Calculations with rev-vdW-DF2 in VASP supply the band gap and mean nearest-neighbour distance of the 10 crystals of space group Cmc2_1 gathered in the following table.

| crystal | band gap (eV) | mean nearest-neighbour distance (Å) |
|---|---|---|
| GeO | 1.813 | 1.96 |
| SbAs | 0.000 | 2.70 |
| SnPbO2 | 1.465 | 2.17 |
| HI | 2.937 | 1.67 |
| H2O | 5.288 | 1.01 |
| GeSnTe4 | 0.000 | 2.81 |
| SnS | 0.637 | 2.62 |
| AsN | 1.256 | 1.91 |
| SnO | 1.328 | 2.16 |
| SiTe | 0.328 | 2.47 |

At the top of the range in mean nearest-neighbour distance stands GeSnTe4 with 2.81 Å, while H2O, with 1.01 Å, sits at the bottom. Crystals with a larger band gap mostly have a smaller mean nearest-neighbour distance. An exception appears with SnPbO2 and AsN. Although SnPbO2 has the larger band gap (1.465 eV against 1.256 eV), its mean nearest-neighbour distance of 2.17 Å is larger than the 1.91 Å of AsN.